# Computed effective hole mass, effective electron mass and minimum direct gap for crystals that contain aluminium

I computed the effective hole mass, effective electron mass and minimum direct gap for 13 crystals that contain aluminium with PBE, using FLEUR, and collect the results in the following table. The geometries come from a prior relaxation with PBEsol. The column of mean atomic mass needs no calculation, since the formula determines it.

```
crystal	mean atomic mass (u)	hole mass (mₑ)	electron mass (mₑ)	minimum direct gap (eV)
YSc2AlN4 (I4/mmm)	32.7	0.4	0.24	0.371
Sc2AlInN4 (I4/mmm)	36.0	0.5	0.31	0.920
Y2ScAlN4 (P-42m)	38.2	1.3	0.35	0.922
Al4Sb3As (P-43m)	68.5	0.2	0.17	0.953
YAlIn2N4 (Pm)	50.2	1.5	0.15	1.045
Al2GaAs3 (I-4m2)	58.1	0.2	0.10	1.297
SrAlGeH (P3m1)	47.1	0.6	0.23	1.334
Sc2AlN3 (P-3m1)	26.5	0.4	0.30	1.836
Al3As2P (P3m1)	43.6	0.3	0.32	2.171
Cs2LiAlH6 (Fm-3m)	30.6	0.8	0.45	2.774
LaScAl2O6 (R32)	33.4	1.0	2.08	3.837
YAlO3 (P6_3/mmc)	32.8	1.2	0.41	4.054
ScAlO3 (R3m)	24.0	0.9	1.61	4.495
```

In this table LaScAl2O6 has the largest effective electron mass, 2.08 mₑ, and Al2GaAs3 the smallest, 0.10 mₑ. In most cases, the crystal with the larger effective electron mass has the lower mean atomic mass. I note an exception in Y2ScAlN4 and YSc2AlN4: Y2ScAlN4 has the larger effective electron mass (0.35 mₑ, against 0.24 mₑ for YSc2AlN4), while its mean atomic mass of 38.2 u is higher than the 32.7 u of YSc2AlN4. The mean effective electron mass is 1.37 mₑ among the 3 crystals that contain oxygen and 0.26 mₑ among the others.